### Crystals that contain zinc: density and volume per atom

We have now calculated the density and volume per atom for 19 crystals that contain zinc, using PET-OMAD-S+D3(BJ) in UPET, and the results are collected in the table. The mean atomic mass in the table follows from the formula alone, so no calculation was needed for it.

```
crystal,structure,density (g/cm³),volume per atom (Å³),mean atomic mass (u)
Mg7ZnO8,Cmmm,4.1,9.189,23
Mg3ZnO4,Pmmm,4.5,9.240,25
Mg5Zn3O8,R3m,5.0,9.281,28
MgZn7O8,Cm,5.5,11.606,38
BaSrZnWO6,F-43m,7.5,12.605,57
Sr2ZnN2,I4/mmm,5.0,17.893,54
ZnCu2SiSe4,I-42m,5.6,20.050,67
MgZnCl4,P2/m,3.1,20.371,39
ZnBeCdSe3,P3m1,5.4,21.575,71
ZnCl2,P4_2/nmc,3.3,22.576,45
ZnCdHg2S4,Amm2,6.4,22.811,88
ZnHgSe2,P6_3mc,7.2,24.588,106
ZnIn2Se4,I-42m,5.7,25.335,87
ZnCd3Se4,Pmc2_1,5.8,25.711,90
ZnCd3Se4,Pm,5.8,25.756,90
ZnCd3Se4,Cm,5.8,25.767,90
Zn5PbTe3Se3,P3m1,6.1,26.154,96
MgZn2CdTe4,Pm,5.4,29.648,97
ZnCdTe2,R3m,6.0,29.892,108
```

The density is highest for BaSrZnWO6 and lowest for MgZnCl4, with values of 7.5 g/cm³ and 3.1 g/cm³. On the whole, the mean atomic mass follows the density upward, although some crystals may not fit the trend.

Compare BaSrZnWO6 with MgZn2CdTe4. The density is higher for BaSrZnWO6 (7.5 g/cm³ against 5.4 g/cm³), but the mean atomic mass of BaSrZnWO6 is lower (57 u against 97 u). MgZn2CdTe4 ends up less dense than BaSrZnWO6 despite its heavier atoms, because its volume per atom is 29.648 Å³ while that of BaSrZnWO6 is 12.605 Å³. The extra room per atom is enough to account for it. The density barely separates MgZn7O8 from MgZn2CdTe4, at 5.5 g/cm³ and 5.4 g/cm³, while the mean atomic mass does, at 38 u and 97 u. If we take only the 6 crystals that contain magnesium, their mean density is 4.6 g/cm³, while the rest of the table averages 5.8 g/cm³.